## Calculated volume per atom, formation energy and minimum direct gap for crystals of space group R3m

This table holds calculated volume per atom, formation energy and minimum direct gap for 10 crystals of space group R3m. The method is LDA, and the program is GPAW 26.7.0. Mean atomic mass is given for reference. It is determined by the formula, not computed.

```json
[
  {"crystal": "NaCNO", "volume per atom (Å³)": 12.93, "formation energy (eV/atom)": -1.0625, "minimum direct gap (eV)": 4.5, "mean atomic mass (u)": 16.3},
  {"crystal": "HfGeO3", "volume per atom (Å³)": 13.53, "formation energy (eV/atom)": -2.7733, "minimum direct gap (eV)": 3.6, "mean atomic mass (u)": 59.8},
  {"crystal": "WS2", "volume per atom (Å³)": 17.07, "formation energy (eV/atom)": -1.0439, "minimum direct gap (eV)": 2.0, "mean atomic mass (u)": 82.7},
  {"crystal": "Ga2O3", "volume per atom (Å³)": 10.30, "formation energy (eV/atom)": -2.0809, "minimum direct gap (eV)": 1.8, "mean atomic mass (u)": 37.5},
  {"crystal": "B2SbAs", "volume per atom (Å³)": 15.30, "formation energy (eV/atom)": 0.2244, "minimum direct gap (eV)": 1.6, "mean atomic mass (u)": 54.6},
  {"crystal": "ScGaAsP", "volume per atom (Å³)": 23.58, "formation energy (eV/atom)": -0.5605, "minimum direct gap (eV)": 1.3, "mean atomic mass (u)": 55.1},
  {"crystal": "GaBP2", "volume per atom (Å³)": 15.55, "formation energy (eV/atom)": -0.1366, "minimum direct gap (eV)": 1.2, "mean atomic mass (u)": 35.6},
  {"crystal": "CeZrS2O2", "volume per atom (Å³)": 17.52, "formation energy (eV/atom)": -2.7013, "minimum direct gap (eV)": 1.1, "mean atomic mass (u)": 54.6},
  {"crystal": "ZnSnSe2", "volume per atom (Å³)": 25.33, "formation energy (eV/atom)": -0.3872, "minimum direct gap (eV)": 0.6, "mean atomic mass (u)": 85.5},
  {"crystal": "MgSnSeS", "volume per atom (Å³)": 21.55, "formation energy (eV/atom)": -0.8930, "minimum direct gap (eV)": 0.5, "mean atomic mass (u)": 63.5}
]
```

The volume per atom ranges from 10.30 Å³ for Ga2O3 up to 25.33 Å³ for ZnSnSe2. Crystals with a larger volume per atom mostly have a smaller minimum direct gap.

Ga2O3 and HfGeO3 are one counterexample. The volume per atom of HfGeO3 (13.53 Å³) is larger than that of Ga2O3 (10.30 Å³), but the minimum direct gap of HfGeO3 (3.6 eV) is larger than that of Ga2O3 (1.8 eV). Compare WS2 with B2SbAs as well. The volume per atom is larger for WS2 (17.07 Å³) than for B2SbAs (15.30 Å³), and still the minimum direct gap of WS2 is larger: 2.0 eV against 1.6 eV.